**Results for bromine-doped crystals: change in volume per atom, substitution energy and distance to the site's neighbours**

This table holds calculated change in volume per atom, substitution energy and distance to the site's neighbours for 7 bromine-doped crystals. The calculations were done in UPET at the PET-OMAD-S level.

| crystal | crystal structure | defect | change in volume (%) | substitution energy (eV) | mean distance to neighbours (Å) |
|---|---|---|---|---|---|
| Cd3TeSe2 | P-3m1 | Br-doped, cell of 24 atoms | -0.298 | -1.173 | 3.0056 |
| PbS | rock salt | Br-doped, cell of 32 atoms | 1.383 | -0.099 | 3.1222 |
| Cd6Se5S | Cm | Br-doped, cell of 36 atoms | 1.159 | -0.027 | 2.8665 |
| PbS2 | I4/mcm | Br-doped, cell of 24 atoms | 2.559 | 0.227 | 2.8873 |
| CdZnS2 | P3m1 | Br-doped, cell of 36 atoms | 1.986 | 0.534 | 2.7402 |
| KNbSe2 | P6_3/mmc | Br-doped, −2% biaxial strain in the (0001) plane, cell of 32 atoms | 0.351 | 0.826 | 2.6894 |
| Ta4SeS | P4mm | Br-doped, cell of 24 atoms | 3.917 | 1.664 | 2.8291 |

Crystals with a larger distance to the site's neighbours mostly have a lower substitution energy. One exception is Br-doped PbS. Its distance to the site's neighbours is larger than that of Br-doped Cd3TeSe2 (3.1222 Å against 3.0056 Å), and still its substitution energy, at -0.099 eV, is higher than that of Br-doped Cd3TeSe2, at -1.173 eV. No crystal in the table exceeds the distance to the site's neighbours of Br-doped PbS, which is 3.1222 Å, and none falls below that of Br-doped KNbSe2, which is 2.6894 Å. All defects considered here are neutral. Their energies refer to atoms exchanged with the pure elements.